## Calculated density of states near the Fermi level and mean nearest-neighbour distance of crystals that contain silver

For 17 crystals that contain silver, the table gives the density of states near the Fermi level and mean nearest-neighbour distance obtained from PBE calculations in VASP 6.6.1.

| crystal | structure | DOS within 0.2 eV of the Fermi level (states/eV per atom) | mean nearest-neighbour distance (Å) |
|---|---|---|---|
| MgInAg2 | Heusler | 0.213 | 2.9313 |
| Li4CuAgBi2 | R3m | 0.059 | 2.8455 |
| Al2In3Ag3 | P-6m2 | 0.345 | 2.8841 |
| Ni2Cu3AgSn2 | Amm2 | 0.462 | 2.6422 |
| HfGa2Ag | P4/mmm | 0.332 | 2.8916 |
| InAg3 | I4/mmm | 0.310 | 2.9791 |
| Cu2AgSn | Heusler | 0.224 | 2.7639 |
| LiAgSn2 | P-3m1 | 0.387 | 2.7823 |
| Na2NbAgO4 | P-6m2 | 0.204 | 2.0676 |
| InAg5Sn2 | Pmm2 | 0.289 | 2.9925 |
| Co3Ni2Ag | P-3m1 | 1.196 | 2.4900 |
| AgBi2 | P6/mmm | 0.454 | 3.2158 |
| CuAg2Sn | Pm | 0.293 | 2.8320 |
| InAgSn2O6 | I-42m | 0.042 | 2.1409 |
| MgAg2SnSe4 | C2/m | 0.344 | 2.7578 |
| La2CuAgAs4 | P-4m2 | 0.231 | 2.8165 |
| Cu6AgPt | P-6m2 | 0.299 | 2.6086 |

The density of states near the Fermi level ranges from 0.042 states/eV per atom for InAgSn2O6 to 1.196 states/eV per atom for Co3Ni2Ag. Across this set, the density of states near the Fermi level does not follow the mean nearest-neighbour distance in any clear way.